This entry collects 7 crystals of the Cu3Au type. For each one I list the Debye temperature, formation energy and elastic constant C44, calculated in SIESTA at the AM05 level.

<table>
<tr><th>crystal</th><th>elastic Debye temperature (K)</th><th>formation energy (eV/atom)</th><th>C44 (GPa)</th></tr>
<tr><td>NaCd3</td><td>176.2</td><td>−0.02</td><td>20</td></tr>
<tr><td>Ni3Au</td><td>355.7</td><td>0.14</td><td>122</td></tr>
<tr><td>NaSn3</td><td>158.8</td><td>−0.12</td><td>14</td></tr>
<tr><td>NaIn3</td><td>165.3</td><td>−0.09</td><td>14</td></tr>
<tr><td>NaPb3</td><td>120.5</td><td>−0.13</td><td>15</td></tr>
<tr><td>Cu3Ag</td><td>331.3</td><td>0.09</td><td>98</td></tr>
<tr><td>Co3Au</td><td>391.9</td><td>0.23</td><td>137</td></tr>
</table>

The formation energy of Co3Au, 0.23 eV/atom, is the highest formation energy here, while that of NaPb3, −0.13 eV/atom, is the lowest formation energy. Here the formation energy follows the Debye temperature without exception: both give the same order of crystals. Mean formation energy: −0.09 eV/atom over the 4 crystals that contain sodium, 0.15 eV/atom over all others.